# Densities for a set of crystals of space group C2/m

Using UPET 0.3.1 with PET-MAD-S 1.6, densities were computed for 10 crystals of space group C2/m, and these values make up the table below. The mean atomic mass is not a calculated result: it follows directly from the formula.

```
crystal	density (g/cm³)	mean atomic mass (u)
Na3Li3CdBr8	3.7	56.10
MgGeO3	4.4	28.99
AlGaO3	4.9	28.94
RbCu3S2	5.1	56.70
AlInCu2O4	5.9	41.61
TiMoN2	7.2	42.96
Pb8Te4Se3S	7.9	152.31
Zr2HfTiN4	8.5	58.10
ZrHf2TiN4	10.1	69.01
WAs2	10.8	111.23
```

The density ranges from 3.7 g/cm³ for Na3Li3CdBr8 up to 10.8 g/cm³ for WAs2. As a rule, though not without exceptions, a higher mean atomic mass goes together with a higher density in this table. Compare Na3Li3CdBr8 with AlGaO3. With 56.10 u against 28.94 u, Na3Li3CdBr8 has the higher mean atomic mass, and still its density is lower: 3.7 g/cm³ against 4.9 g/cm³. Why is Na3Li3CdBr8 less dense than AlGaO3 despite its heavier atoms? Each atom occupies more space (25.169 Å³ against 9.850 Å³), and since density is mean atomic mass over volume per atom, this outweighs the extra mass. RbCu3S2 and TiMoN2 do not follow the tendency either. Here RbCu3S2 has the higher mean atomic mass, at 56.70 u against 42.96 u for TiMoN2, while its density is lower, with 5.1 g/cm³ against 7.2 g/cm³. Since density is mean atomic mass over volume per atom, the volume term decides here. The atoms of RbCu3S2 occupy 18.614 Å³ each, those of TiMoN2 only 9.918 Å³, so RbCu3S2 is the less dense of the two despite its heavier atoms. Averaged over the 3 crystals that contain oxygen, the density comes to 5.1 g/cm³, compared with 7.6 g/cm³ for the rest.